## Minimum direct gap and effective hole mass of crystals that contain bismuth

Collected below are 9 crystals that contain bismuth and their minimum direct gap and effective hole mass, each value the result of a WC calculation in GPAW. These values rest on structures that had already been relaxed with a different method, PBE.

| crystal | structure | minimum direct gap (eV) | hole mass (mₑ) |
|---|---|---|---|
| Bi2TeS2 | I4_1md | 1.32 | 1.501 |
| LiBiO2 | P6_3/mmc | 2.21 | 1.715 |
| KZrTiBiO6 | Cm | 3.08 | 0.969 |
| BiSbTe2Se | Cm | 0.33 | 0.260 |
| NbBiO4 | Cmmm | 1.39 | 0.371 |
| LiZrTiBiO6 | Cm | 3.18 | 1.785 |
| BiSbO4 | Cmmm | 1.77 | 0.694 |
| NbBiO4 | P-4m2 | 0.85 | 0.636 |
| BiVO4 | I4_1/amd | 2.56 | 0.858 |

As a rule, effective hole mass and minimum direct gap rise together in this table. Not every pair fits. With an effective hole mass of 1.501 mₑ, Bi2TeS2 is ahead of BiSbO4 at 0.694 mₑ, but its minimum direct gap of 1.32 eV is smaller than the 1.77 eV of BiSbO4. The comparison of LiBiO2 with KZrTiBiO6 runs against the trend as well. Although LiBiO2 has the larger effective hole mass (1.715 mₑ versus 0.969 mₑ), the minimum direct gap of LiBiO2, at 2.21 eV, is smaller than the 3.08 eV found for KZrTiBiO6.

A word of caution: calculations like these do not show that each crystal can be made, and some have never existed outside of paper.